Take 20 crystals that contain zirconium. Their mean nearest-neighbour distance, formation energy and density were worked out with PBE+D3(BJ) in GPAW, and that is what the table shows. The mean atomic mass column is different from the others, since it comes straight from the formula rather than from any calculation.

| crystal | mean nearest-neighbour distance (Å) | formation energy (eV/atom) | density (g/cm³) | mean atomic mass (u) |
|---|---|---|---|---|
| ZrHfBr8 (P2) | 2.547 | −1.651 | 4.68 | 90.9 |
| ZrMoS4 (P-6m2) | 2.483 | −1.170 | 4.53 | 52.6 |
| ZrGe2SnSe8 (Pmm2) | 2.591 | −0.374 | 5.72 | 82.2 |
| Zr3TiTe4Se4 (P3m1) | 2.730 | −1.070 | 6.28 | 95.7 |
| BaZrTe6 (Amm2) | 3.080 | −0.707 | 6.83 | 124.3 |
| ZrHf2TaSe8 (P2/m) | 2.641 | −1.184 | 7.50 | 105.1 |
| Zr2Sn3Se10 (C2/m) | 2.699 | −0.712 | 5.86 | 88.6 |
| ZrTiSn2Te8 (P2/m) | 2.843 | −0.414 | 6.59 | 116.4 |
| ZrHfSe4 (P-3m1) | 2.676 | −1.345 | 6.68 | 97.6 |
| ZrS2 (P4_2/nmc) | 2.537 | −1.518 | 4.29 | 51.8 |
| ZrHfSnSe6 (Cm) | 2.662 | −0.984 | 6.36 | 95.8 |
| ZrHf2NbTe8 (P-3m1) | 2.850 | −0.724 | 7.92 | 130.2 |
| ZrTiN2Cl2 (Pmm2) | 2.207 | −1.723 | 3.67 | 39.7 |
| ZrPI (P3m1) | 2.692 | −0.971 | 5.25 | 83.0 |
| ZrS2 (fluorite) | 2.680 | −1.463 | 4.35 | 51.8 |
| ZrSeS (P2_1/m) | 2.587 | −1.520 | 4.85 | 67.4 |
| ZrHf2Se3S3 (Cm) | 2.582 | −1.518 | 6.27 | 86.8 |
| ZrNb4TeSe9 (P3m1) | 2.624 | −0.878 | 6.67 | 86.7 |
| ZrHfBr3Cl3 (P31m) | 2.580 | −1.727 | 4.48 | 77.0 |
| ZrHfTe2Se2 (Cm) | 2.734 | −1.093 | 7.16 | 113.8 |

There is a tendency here: where the mean nearest-neighbour distance is larger, the formation energy is usually higher too. An exception is ZrHfTe2Se2: its mean nearest-neighbour distance is larger than that of ZrGe2SnSe8 (2.734 Å against 2.591 Å), yet its formation energy is lower (−1.093 eV/atom against −0.374 eV/atom). Another exception shows up when you put ZrSeS next to ZrMoS4. The mean nearest-neighbour distance of ZrSeS is larger, 2.587 Å to 2.483 Å, while its formation energy is lower, −1.520 eV/atom to −1.170 eV/atom. If you run down the column, ZrGe2SnSe8 has the highest formation energy at −0.374 eV/atom, and ZrHfBr3Cl3 has the lowest at −1.727 eV/atom.